## Results for crystals of space group Fm-3m: density of states near the Fermi level, formation energy and density

Listed below are the density of states near the Fermi level, formation energy and density of 7 crystals of space group Fm-3m, as calculated with r2SCAN in VASP.

| crystal | DOS within 0.2 eV of the Fermi level (states/eV per atom) | formation energy (eV/atom) | density (g/cm³) |
|---|---|---|---|
| KZr2AlO6 | 0.437 | −2.4489 | 4.1 |
| La2TiCoO6 | 0.471 | −3.1435 | 6.7 |
| TaFe3 | 0.625 | −0.0127 | 11.2 |
| HfTiIr6 | 0.708 | −0.8239 | 19.3 |
| Ir7Sb | 0.756 | 0.0642 | 20.4 |
| FeRu7 | 0.928 | 0.1542 | 11.8 |
| NaNb2BiO6 | 0.342 | −2.3015 | 6.6 |

Looking at the formation energy column, the values range from −3.1435 eV/atom for La2TiCoO6 up to 0.1542 eV/atom for FeRu7. In most cases, the crystal with the higher formation energy also has the higher density of states near the Fermi level. An exception: NaNb2BiO6 has a formation energy of −2.3015 eV/atom and La2TiCoO6 one of −3.1435 eV/atom, so the formation energy of NaNb2BiO6 is higher. Even so, the density of states near the Fermi level of NaNb2BiO6 (0.342 states/eV per atom) is lower than that of La2TiCoO6 (0.471 states/eV per atom).